Transverse speed of sound, density, elastic constant C44 and lattice parameter a of crystals of space group P4/mmm that contain nitrogen

Calculations with PET-MAD-S 1.6 in UPET gave transverse speed of sound, density, elastic constant C44 and lattice parameter a for 9 crystals of space group P4/mmm that contain nitrogen, as tabulated below.

| crystal | transverse speed of sound (km/s) | density (g/cm³) | C44 (GPa) | a (Å) |
|---|---|---|---|---|
| Al5InN6 | 5.75 | 5.04 | 232 | 2.9660 |
| ScBN2 | 6.06 | 3.71 | 119 | 2.9757 |
| Sc2AlN3 | 6.46 | 4.23 | 197 | 3.0951 |
| ZrSiN2 | 4.27 | 5.43 | 62 | 3.1585 |
| HfGeN2 | 3.34 | 9.97 | 76 | 3.2002 |
| YAlN2 | 5.30 | 4.96 | 146 | 3.2456 |
| YGaN2 | 4.40 | 6.17 | 114 | 3.2911 |
| In2CN | 3.20 | 8.09 | 102 | 3.3235 |
| YScN2 | 5.15 | 5.11 | 138 | 3.3412 |

The table shows a tendency for density to be lower where transverse speed of sound is higher. The tendency does not hold for Al5InN6 and YAlN2. With transverse speed of sound values of 5.75 km/s and 5.30 km/s, the density of Al5InN6 is higher: 5.04 g/cm³ against 4.96 g/cm³.

At the top of the transverse speed of sound range is Sc2AlN3 with 6.46 km/s. At the bottom is In2CN with 3.20 km/s. Averaged over the 3 crystals that contain scandium, transverse speed of sound is 5.89 km/s. Over the other crystals it is 4.38 km/s.